### Poisson's ratio, Young's modulus, lattice parameter c and density of crystals of space group Pmm2

For 9 crystals of space group Pmm2 we calculated the Poisson's ratio, Young's modulus, lattice parameter c and density with PBE in SIESTA, and the results are gathered in the table below.

```
crystal,Poisson's ratio,Young's modulus (GPa),c (Å),density (g/cm³)
NaZn2TlF6,0.3168,74.63,4.1599,5.52
CaCdPCl,0.2747,62.77,4.1900,3.81
SrCdPCl,0.3273,39.89,4.2938,4.17
RbLaSeO,0.3269,30.81,5.6581,4.10
LuZrHf2,0.2519,134.48,5.6718,10.86
ZnCdSeS,0.3373,58.77,5.8906,4.79
LaZrHf2,0.3103,80.60,5.9031,9.55
AlInSbP,0.2720,74.79,6.1028,4.33
Zn2Hg2Te3S,0.3361,51.88,6.1830,6.63
```

On the whole, the Young's modulus runs against the Poisson's ratio: where the Poisson's ratio is higher, the Young's modulus tends to be lower. The tendency does not hold for ZnCdSeS and RbLaSeO. Although the Poisson's ratio of ZnCdSeS is higher (0.3373 against 0.3269), its Young's modulus is higher than that of RbLaSeO (58.77 GPa against 30.81 GPa). For the 3 crystals that contain zinc, the Poisson's ratio averages 0.3301, whereas the other crystals come to 0.2939 on average.